The distance to the site's neighbours and change in volume per atom in this table came from SevenNet-0 calculations run in SevenNet, one for each of the 12 barium-doped crystals.

```
crystal,crystal structure,defect,mean distance to neighbours (Å),change in volume (%)
CaWO4,I4_1/a,"Ba-doped, cell of 24 atoms",2.69,7.480
ThCN,C2/m,"Ba-doped, cell of 24 atoms",2.73,4.005
YScIn2N4,R3m,"Ba-doped, cell of 32 atoms",2.58,2.262
SrPt3P,P4/nmm,"Ba-doped, cell of 30 atoms",3.42,1.946
SrS,rock salt,"Ba-doped, cell of 32 atoms",3.12,1.300
Sr2TiFeO6,Fm-3m,"Ba-doped, cell of 40 atoms",2.84,1.294
SrCd2As2,P-3m1,"Ba-doped, cell of 30 atoms",3.29,1.070
KMgP,P4/nmm,"Ba-doped, cell of 24 atoms",3.62,0.603
K2CaC2O6,R-3m,"Ba-doped, cell of 44 atoms",2.95,-0.025
Cs2ClF,R-3m,"Ba-doped, −1.2% biaxial strain in the (0001) plane, cell of 28 atoms",2.87,-0.939
Cs2TeCl6,Fm-3m,"Ba-doped, cell of 36 atoms",3.53,-2.809
Cs2SnCl6,Fm-3m,"Ba-doped, cell of 36 atoms",3.54,-3.255
```

We saw distance to the site's neighbours run against change in volume per atom in the main, so that a larger change in volume per atom usually went with a smaller distance to the site's neighbours. Take Ba-doped SrPt3P and Ba-doped Cs2ClF. Ba-doped SrPt3P had a larger change in volume per atom (1.946 % vs. −0.939 %) but a larger distance to the site's neighbours (3.42 Å vs. 2.87 Å), which went against the trend. We grouped together the 3 crystals that contain chlorine. Their change in volume per atom averaged −2.334 %, while the other crystals averaged 2.215 %.